What follows is a table of minimum direct gap, volume per atom and density for 10 crystals of three elements, computed with WC in GPAW. The column for mean atomic mass doesn't depend on the calculations at all, only on the formula.

```
crystal   structure  mean atomic mass (u)  minimum direct gap (eV)  volume per atom (Å³)  density (g/cm³)
TiSi5N8       F-43m                 21.45                      3.2                  8.81            4.045
PbAs2O6       P-31m                 50.34                      2.5                 12.81            6.527
SiGe6O8       F-43m                 39.46                      2.4                 15.82            4.142
LiMgSb       P6_3mc                 51.00                      1.3                 23.69            3.575
BaTiSe3        P3m1                 84.42                      0.6                 26.28            5.334
Cd2SeS        P-4m2                 83.96                      0.7                 26.29            5.304
CaMg2Sb2      P-3m1                 66.44                      1.4                 27.76            3.974
BaBeTe2        R-3m                100.39                      0.9                 29.24            5.702
KMgBi        P4/nmm                 90.79                      0.5                 33.06            4.561
Rb2TeBr6      Fm-3m                 86.44                      2.1                 34.43            4.168
```

- In general, a larger volume per atom comes with a higher mean atomic mass in this table.
- Not every crystal follows the trend. For CaMg2Sb2 the volume per atom is 27.76 Å³, larger than the 26.28 Å³ of BaTiSe3, and still its mean atomic mass (66.44 u) is lower than that of BaTiSe3 (84.42 u).
- Of all entries, Rb2TeBr6 shows the largest volume per atom, 34.43 Å³, and TiSi5N8 the smallest, 8.81 Å³.